# Formation energy, volume per atom, maximum atomic spin moment and band gap on the k-point mesh across crystals of space group P-1

This page collects the calculated formation energy, volume per atom, maximum atomic spin moment and band gap on the k-point mesh of 10 crystals of space group P-1, obtained with PBE+U in VASP. A gap below 0.1 eV counts as zero.

| crystal | formation energy (eV/atom) | volume per atom (Å³) | max. spin moment of an atom (μB) | gap on the k-point mesh (eV) |
|---|---|---|---|---|
| Cs2Rb2Fe3O5 | -1.42 | 22.2 | 3.7 | 1.08 |
| NaVGe3O8 | -2.17 | 14.9 | 1.9 | 1.70 |
| CrBiSbO5 | -1.85 | 14.3 | 2.9 | 0.91 |
| V3CoAg3O8 | -1.70 | 13.5 | 2.7 | 0.89 |
| SrV3MnO10 | -2.39 | 13.4 | 2.9 | 0.97 |
| NbFeO4 | -2.51 | 13.3 | 4.3 | 2.69 |
| Sr2Mn2Ni5F18 | -2.88 | 12.9 | 4.7 | 3.96 |
| TiInFeO5 | -2.36 | 11.6 | 4.3 | 2.15 |
| FeNi7Ge4O16 | -1.67 | 11.1 | 3.7 | 2.00 |
| Li4MnFe3O8 | -2.00 | 9.4 | 4.3 | 1.30 |

Of all entries, Sr2Mn2Ni5F18 has the largest band gap on the k-point mesh (3.96 eV) and V3CoAg3O8 the smallest band gap on the k-point mesh (0.89 eV). Maximum atomic spin moment and band gap on the k-point mesh mostly rise together: a larger maximum atomic spin moment usually means a larger band gap on the k-point mesh. Not all crystals follow this. CrBiSbO5 has a larger maximum atomic spin moment than NaVGe3O8 (2.9 μB against 1.9 μB) but a smaller band gap on the k-point mesh (0.91 eV against 1.70 eV).